### Computed defect formation energy, outward shift of the neighbours and maximum shift of a host atom of oxygen vacancies

The table below lists defect formation energy, outward shift of the neighbours and maximum shift of a host atom for 9 oxygen vacancies. These are calculated values, obtained with PBE using VASP.

| crystal | crystal structure | defect | defect formation energy (eV) | mean outward shift of neighbours (Å) | max. shift of a host atom (Å) |
|---|---|---|---|---|---|
| MgTi2O5 | Cmcm | O vacancy (next to 2 Mg and 2 Ti), cell of 47 atoms | 5.602 | 0.3 | 0.287 |
| MgZnO2 | Amm2 | O vacancy (site 6 of 6), cell of 23 atoms | 5.734 | 0.0 | 0.542 |
| HfGeSn2O8 | Imm2 | O vacancy (site 2 of 4), cell of 35 atoms | 4.028 | 0.0 | 0.378 |
| MgV2O6 | C2/m | O vacancy (5-fold site), cell of 26 atoms | 4.120 | −0.1 | 0.369 |
| Zr3HfO8 | I-42m | O vacancy (next to 2 Zr), cell of 23 atoms | 5.811 | −0.1 | 0.113 |
| Mg2ZnCdO4 | Pm | O vacancy (next to 1 Cd, 1 Mg and 2 Zn), cell of 31 atoms | 3.365 | −0.1 | 0.460 |
| ScInAu2O4 | P-3m1 | O vacancy (next to 1 Au and 3 Sc), cell of 31 atoms | 3.461 | −0.2 | 0.920 |
| Lu2TaNbSi4O16 | P-4m2 | O vacancy (site 2 of 4), cell of 23 atoms | 5.222 | −0.2 | 0.258 |
| SiGeO4 | C222_1 | O vacancy (site 1 of 2), cell of 23 atoms | 3.809 | −0.3 | 0.654 |

The largest maximum shift of a host atom in the table belongs to the O vacancy in ScInAu2O4 (0.920 Å), and the smallest to the O vacancy in Zr3HfO8 (0.113 Å). The defect formation energy and the maximum shift of a host atom broadly run in opposite directions here. A higher defect formation energy usually means a smaller maximum shift of a host atom, though not in every case. The trend does not hold everywhere. The O vacancy in MgZnO2 has a higher defect formation energy than the O vacancy in MgV2O6 (5.734 eV vs. 4.120 eV), and still its maximum shift of a host atom (0.542 Å) is larger than that of the O vacancy in MgV2O6 (0.369 Å). The O vacancy in MgZnO2 and the O vacancy in Zr3HfO8 almost match in defect formation energy (5.734 eV, 5.811 eV), and still the maximum shift of a host atom separates them clearly (0.542 Å, 0.113 Å). The defect energies are for neutral defects, with atoms exchanged with the pure elements.